# Crystals that contain tantalum: formation energy and band gap

This table gives calculated formation energy and band gap of 6 crystals that contain tantalum. The calculations were done with RPBE in the unnamed plane-wave code.

```json
[
  {"crystal": "KTi2TaO6", "structure": "P4mm", "formation energy (eV/atom)": -2.433, "band gap (eV)": 0.0},
  {"crystal": "KSc2TaO6", "structure": "P4mm", "formation energy (eV/atom)": -2.677, "band gap (eV)": 1.8},
  {"crystal": "KLa2TaO6", "structure": "P4mm", "formation energy (eV/atom)": -2.777, "band gap (eV)": 2.2},
  {"crystal": "KTaAl2O6", "structure": "P4mm", "formation energy (eV/atom)": -2.152, "band gap (eV)": 0.2},
  {"crystal": "Ta3Co3SiGe2", "structure": "P-6", "formation energy (eV/atom)": -0.394, "band gap (eV)": 0.0},
  {"crystal": "TaV2", "structure": "cubic Laves", "formation energy (eV/atom)": -0.112, "band gap (eV)": 0.0}
]
```

- The formation energy ranges from −2.777 eV/atom for KLa2TaO6 to −0.112 eV/atom for TaV2.
- In general, the formation energy decreases as the band gap increases, though not in every case.
- Compare KTaAl2O6 and KTi2TaO6. With 0.2 eV, the band gap of KTaAl2O6 is larger than the 0.0 eV of KTi2TaO6, yet its formation energy, −2.152 eV/atom, is higher than −2.433 eV/atom.

As is usual for RPBE, the calculated band gaps are likely smaller than measured ones.